Fermi velocity and density of states near the Fermi level of crystals that contain palladium

For 17 crystals that contain palladium we calculated the Fermi velocity and density of states near the Fermi level with PBEsol, using GPAW. The results are collected in the table below. Do not count the mean atomic mass among the computed results. It is fixed by the formula.

| crystal | mean Fermi velocity (×10⁵ m/s) | DOS within 0.2 eV of the Fermi level (states/eV per atom) | mean atomic mass (u) |
|---|---|---|---|
| Ni2AuPd (I-4m2) | 2.2 | 1.566 | 105 |
| PdGeO2 (R-3m) | 2.5 | 0.625 | 53 |
| VPd3 (I4/mmm) | 2.9 | 0.842 | 93 |
| CoPd (Pmmn) | 2.9 | 1.097 | 83 |
| CuPd3 (Cmmm) | 3.3 | 1.117 | 96 |
| AlPd3 (Cu3Au type) | 3.5 | 0.803 | 87 |
| Co2Pd (P-3m1) | 3.9 | 0.827 | 75 |
| CoPdSi2 (P4/mmm) | 4.2 | 0.654 | 55 |
| AlGaCoPd (P4mm) | 5.2 | 0.458 | 66 |
| InPd (P3m1) | 5.9 | 0.450 | 111 |
| LiPd (WC type) | 7.4 | 0.331 | 57 |
| InPd (WC type) | 7.6 | 0.424 | 111 |
| Au2PdSn (Heusler) | 7.7 | 0.457 | 155 |
| MgPdSb (half-Heusler) | 8.2 | 0.409 | 84 |
| InAuPdSb (P3m1) | 8.5 | 0.353 | 135 |
| PdSi (zinc blende) | 9.9 | 0.434 | 67 |
| LiIn2Pd (Heusler) | 10.5 | 0.259 | 86 |

The density of states near the Fermi level spans a range from 0.259 states/eV per atom for LiIn2Pd up to 1.566 states/eV per atom for Ni2AuPd. The table shows an inverse tendency between Fermi velocity and density of states near the Fermi level. A higher Fermi velocity mostly comes with a lower density of states near the Fermi level. PdSi and LiPd go against this tendency. The Fermi velocity of PdSi (9.9 ×10⁵ m/s) is higher than that of LiPd (7.4 ×10⁵ m/s), yet its density of states near the Fermi level (0.434 states/eV per atom) is higher than the density of states near the Fermi level of LiPd (0.331 states/eV per atom).